Crystals of four elements: effective hole mass, effective electron mass and formation energy

We take 16 crystals of four elements and compare their effective hole mass, effective electron mass and formation energy, calculated with PBEsol using CP2K. Mean atomic mass is read off the composition, so it is not a result of the runs.

| crystal | mean atomic mass (u) | hole mass (mₑ) | electron mass (mₑ) | formation energy (eV/atom) |
|---|---|---|---|---|
| AlGaInAs3 (Cm) | 72.72 | 0.1 | 0.04 | −0.272 |
| Zn4Te2SeS (Amm2) | 78.47 | 0.2 | 0.10 | −0.511 |
| ScAl2In3N6 (P31m) | 43.95 | 0.5 | 0.19 | −0.718 |
| BaCdSO (Cmcm) | 74.45 | 0.6 | 0.21 | −1.650 |
| Si2GeSnO8 (Cmmm) | 31.29 | 1.4 | 0.29 | −2.056 |
| B8Sb4As3P (I-4m2) | 51.83 | 0.2 | 0.30 | 0.255 |
| SnPbCl2O (Pmmn) | 82.56 | 0.9 | 0.34 | −1.186 |
| SnPbBr2O (Immm) | 100.34 | 0.6 | 0.35 | −1.090 |
| Sr2CaAsBr3 (P4/mmm) | 75.71 | 0.3 | 0.36 | −1.858 |
| NaPdPSe4 (I4/mcm) | 68.04 | 1.0 | 0.40 | −0.382 |
| Ba2TiSnO6 (Fm-3m) | 53.72 | 1.1 | 0.44 | −2.701 |
| Hf2GeSnO8 (P2) | 56.36 | 2.0 | 0.44 | −2.599 |
| KLiTa2O6 (R32) | 50.39 | 2.0 | 0.48 | −2.786 |
| Sr2ZrHfO6 (R3m) | 54.09 | 1.3 | 0.60 | −3.420 |
| Ba2SrTi3O9 (P3m1) | 43.32 | 1.3 | 0.81 | −3.226 |
| LaYTa2O8 (P2) | 59.81 | 2.0 | 1.61 | −3.353 |

The 3 crystals that contain arsenic have a mean effective hole mass of 0.2 mₑ. For the others it is 1.1 mₑ. As the effective hole mass goes up, the formation energy mostly goes down. Take NaPdPSe4 and Sr2CaAsBr3: the effective hole mass is larger for NaPdPSe4 (1.0 mₑ against 0.3 mₑ), but the formation energy is higher (−0.382 eV/atom against −1.858 eV/atom). These results do not settle whether every crystal here can be made. Some of them are only known on paper.